Given below are elastic constant C33 and lattice parameter a of 16 crystals of space group P31m, as calculated with Stillinger-Weber using LAMMPS 22 Jul 2025.

```
crystal        C33 (GPa)  a (Å)
Cd5HgSeS5         115.37  7.198
Cd6TeSe3S2        102.13  7.410
Zn6Te5Se           94.12  7.379
Cd6TeS5           112.18  7.276
Zn3Cd3TeSe3S2     117.80  7.179
Hg6TeS5            98.98  7.291
Hg6Te3SeS2         79.14  7.560
Zn6Te5S           102.36  7.332
Zn3Hg3TeSe2S3     111.33  7.154
ZnHg5Te6           68.37  7.838
CdHg5Te6           67.02  7.916
Zn6TeS5           120.00  6.795
Zn6Te3SeS2        121.92  7.127
ZnCd5SeS5         123.98  7.106
Zn3Hg3TeSe3S2     108.94  7.165
Hg3SeS2            98.17  7.262
```

A higher elastic constant C33 mostly goes with a smaller lattice parameter a here. Compare Zn6Te5S (elastic constant C33 102.36 GPa, lattice parameter a 7.332 Å) with Hg3SeS2 (elastic constant C33 98.17 GPa, lattice parameter a 7.262 Å). Zn6Te5S has the higher elastic constant C33, yet the larger lattice parameter a. One more exception concerns Cd5HgSeS5 and Zn3Hg3TeSe2S3. The elastic constant C33 is higher for Cd5HgSeS5 (115.37 GPa) than for Zn3Hg3TeSe2S3 (111.33 GPa), while the lattice parameter a of Cd5HgSeS5 (7.198 Å) is larger than that of Zn3Hg3TeSe2S3 (7.154 Å).